## Data set on films with (10-10) faces, with density of states near the Fermi level and work function

This entry records density of states near the Fermi level and work function of 15 films with (10-10) faces. The values were calculated with rev-vdW-DF2, using CP2K. Relaxation of the structures had been done with PBEsol, ahead of the calculations listed here.

```
crystal             crystal structure                     film  DOS within 0.2 eV of the Fermi level (states/eV per atom)  work function (eV)
VP(10-10)                   NiAs type                   13.4 Å                                                      0.810                 5.0
Si2C(10-10)                     P-3m1                    8.3 Å                                                      0.252                 5.0
Os(10-10)                         hcp                   11.8 Å                                                      0.865                 4.9
Tc(10-10)                         hcp                   11.8 Å                                                      0.944                 4.8
Ta2NbC3(10-10)                  P-3m1                    5.4 Å                                                      0.369                 4.6
ZnAu(10-10)                 NiAs type                    6.8 Å                                                      0.289                 4.4
LiAuSn2(10-10)                  P-3m1                    3.8 Å                                                      0.447                 4.3
Ta3WC2(10-10)                       –   11 Å, W at the surface                                                      0.572                 4.3
TiNb3Al2Ru6(10-10)              P-3m1                    7.5 Å                                                      0.692                 4.2
Ti2CN(10-10)                     R-3m                    5.2 Å                                                      0.647                 4.2
Zr2HfN3(10-10)                  P-3m1                   11.1 Å                                                      0.393                 4.1
GeSn(10-10)                     P-3m1          7.4 Å, H-capped                                                      0.057                 4.0
Ta2C(10-10)                 CdI2 type                    5.4 Å                                                      0.969                 3.9
Ta3MoC2(10-10)                      –  11 Å, Mo at the surface                                                      0.612                 3.9
Ta3NbC2(10-10)                      –  11 Å, Nb at the surface                                                      0.571                 3.4
```

Across these crystals, the density of states near the Fermi level showed no clear dependence on the work function. The density of states near the Fermi level ranged from 0.057 states/eV per atom for GeSn(10-10) to 0.969 states/eV per atom for Ta2C(10-10).